The table below holds the band gap and ionisation energy for 14 films that contain silicon. All values are computed with HSE06@PBE in GPAW. The geometries were relaxed with PBE in a separate step before I ran these calculations.

| crystal | crystal structure | film | band gap (eV) | ionisation energy (eV) |
|---|---|---|---|---|
| SiSn(10-10) | wurtzite | 11.1 Å, H-capped | 1.40 | 4.80 |
| Si4GeSn(100) | Imm2 | 8.1 Å, H-capped | 1.58 | 4.82 |
| SiGe2Sn(110) | I-42d | 8.3 Å, H-capped | 1.58 | 4.89 |
| Si5Sn(11-20) | P3m1 | 8.0 Å, H-capped | 1.80 | 5.07 |
| Si3Sn(11-20) | R3m | 4.1 Å, H-capped | 2.69 | 5.47 |
| PtSiS(001) | P2_13 | 11.7 Å | 1.15 | 6.02 |
| Si5PbC6(10-10) | P31m | 14.4 Å | 2.39 | 6.38 |
| Ge2SiN4(010) | P2_1/m | 6.1 Å | 2.50 | 7.01 |
| ZnSiN2(010) | Pna2_1 | 12.6 Å | 3.86 | 7.07 |
| SiS2(110) | I-42d | 6.0 Å | 3.35 | 7.50 |
| MgSiO3(11-20) | R-3 | 9.6 Å | 5.28 | 8.06 |
| Si5S8O2(110) | – | 10 Å, O at the surface | 4.40 | 8.40 |
| In2Si2O7(110) | C2/m | 5.2 Å | 3.68 | 8.62 |
| SiO2(0001) | P3_121 | 5.5 Å | 5.22 | 9.71 |

Of all the crystals here, SiO2(0001) has the highest ionisation energy (9.71 eV) and SiSn(10-10) the lowest ionisation energy (4.80 eV). I see a tendency for crystals with a larger band gap to have a higher ionisation energy too, with some exceptions. This does not hold for Si4GeSn(100) and PtSiS(001): Si4GeSn(100) has the larger band gap of the two, 1.58 eV against 1.15 eV, and still the lower ionisation energy, 4.82 eV against 6.02 eV. I split the table into the 4 crystals that contain oxygen and the others. The mean ionisation energy is 8.70 eV for the first group and 5.90 eV for the second.